The following values are calculated, not measured: defect formation energy, maximum shift of a host atom and outward shift of the neighbours for 9 germanium vacancies, obtained with PBEsol in VASP.

| crystal | crystal structure | defect | defect formation energy (eV) | max. shift of a host atom (Å) | mean outward shift of neighbours (Å) |
|---|---|---|---|---|---|
| Si2GeN4 | Imma | Ge vacancy, cell of 27 atoms | 7.10 | 0.10 | 0.1 |
| Ge2SiN4 | Cc | Ge vacancy (site 1 of 2), cell of 27 atoms | 8.52 | 0.10 | 0.0 |
| Ge2SnS3 | P3m1 | Ge vacancy (site 1 of 2), cell of 23 atoms | 0.45 | 0.19 | 0.1 |
| Si3GeSnC3 | Cm | Ge vacancy, cell of 31 atoms | 1.45 | 0.34 | -0.2 |
| Ge5SnN8 | Pm | Ge vacancy (site 4 of 5), cell of 27 atoms | 9.26 | 0.36 | 0.1 |
| Si3Ge4 | R3m | Ge vacancy (site 6 of 8), cell of 41 atoms | 2.19 | 0.49 | -0.5 |
| HfTiGe2O8 | Immm | Ge vacancy, cell of 35 atoms | 11.14 | 0.49 | 0.2 |
| GeO2 | P3_221 | Ge vacancy, cell of 26 atoms | 12.02 | 0.63 | -0.2 |
| Ge3Sn3N8 | P-6 | Ge vacancy, cell of 27 atoms | 7.25 | 1.11 | 0.5 |

Of the crystals listed, the Ge vacancy in Ge3Sn3N8 has the largest outward shift of the neighbours, at 0.5 Å, while the Ge vacancy in Si3Ge4 has the smallest, at -0.5 Å. The outward shift of the neighbours does not follow the defect formation energy in any recognisable pattern here. Averaged over the 4 crystals that contain nitrogen, the outward shift of the neighbours is 0.2 Å. For the rest of the table the mean is -0.1 Å. All defects considered are neutral. Their energies are given for atoms exchanged with the pure elements.